Using UPET 0.3.1 with PET-MAD-S 1.6+D3(BJ), we computed the volume per atom, elastic constant C33 and elastic constant C44 of 12 crystals of four elements, and the table reports the results. These results do not indicate whether the crystals can all be made. Some of them have so far existed only on paper.

```
crystal	volume per atom (Å³)	C33 (GPa)	C44 (GPa)
CdHgPCl (R3m)	27.3	39.01	3.8
Ga2In2Se3S (P3m1)	25.9	43.10	10.7
V2MoSiO10 (P-4)	12.1	44.48	32.6
ScBiTe2Se (R3m)	29.6	55.51	23.8
CsLaNF (R3m)	22.2	72.27	18.4
MgScS2I (I-4m2)	26.4	100.47	16.5
Al3GaBiAs3 (R3m)	24.6	128.99	31.4
Na2ZrMoO6 (R3)	11.9	186.57	50.9
Na2TiMoO6 (R3)	11.1	187.23	20.4
Mg2SiSnN4 (I-4)	12.1	205.59	137.0
YSc2Al2N5 (R3m)	10.6	485.58	156.1
Sc2Al2InN5 (R-3m)	10.2	502.45	149.5
```

The largest volume per atom in the table belongs to ScBiTe2Se (29.6 Å³), and the smallest to Sc2Al2InN5 (10.2 Å³). A larger volume per atom is mostly accompanied by a lower elastic constant C33 in this set, though not in every case. MgScS2I runs against this trend. Its volume per atom is larger than that of V2MoSiO10 (26.4 Å³ against 12.1 Å³), yet its elastic constant C33 is higher (100.47 GPa against 44.48 GPa). A further exception is found for ScBiTe2Se and Ga2In2Se3S: ScBiTe2Se has the larger volume per atom (29.6 Å³ against 25.9 Å³), yet its elastic constant C33 of 55.51 GPa is higher than the value of 43.10 GPa for Ga2In2Se3S.